## Crystals with the rock-salt structure compared by extinction coefficient at 193 nm, refractive index at 193 nm, reflectance at 589 nm and longitudinal speed of sound

The table lists 8 crystals with the rock-salt structure with their extinction coefficient at 193 nm, refractive index at 193 nm, reflectance at 589 nm and longitudinal speed of sound. We calculate all values with PBEsol in VASP.

\begin{tabular}{lrrrr}
\hline
crystal & extinction coefficient at 193 nm & refractive index at 193 nm & reflectance at 589 nm (\%) & longitudinal speed of sound (km/s) \\
\hline
ZnS & 2.4 & 1.47 & 30.75 & 5.719 \\
MgO & 0.3 & 2.06 & 8.31 & 9.608 \\
ZrN & 1.8 & 2.56 & 93.44 & 8.060 \\
MgSe & 2.1 & 2.37 & 24.00 & 5.426 \\
PbSe & 1.3 & 1.07 & 57.70 & 3.358 \\
ZnSe & 2.1 & 1.05 & 33.13 & 4.535 \\
HgS & 1.5 & 1.13 & 38.36 & 3.402 \\
SnTe & 2.2 & 1.44 & 73.05 & 3.670 \\
\hline
\end{tabular}

The refractive index at 193 nm and the longitudinal speed of sound tend to rise together. A higher refractive index at 193 nm usually goes with a higher longitudinal speed of sound. An exception is HgS against ZnSe: HgS has the higher refractive index at 193 nm of the two (1.13 against 1.05), yet its longitudinal speed of sound of 3.402 km/s is lower than that of ZnSe (4.535 km/s).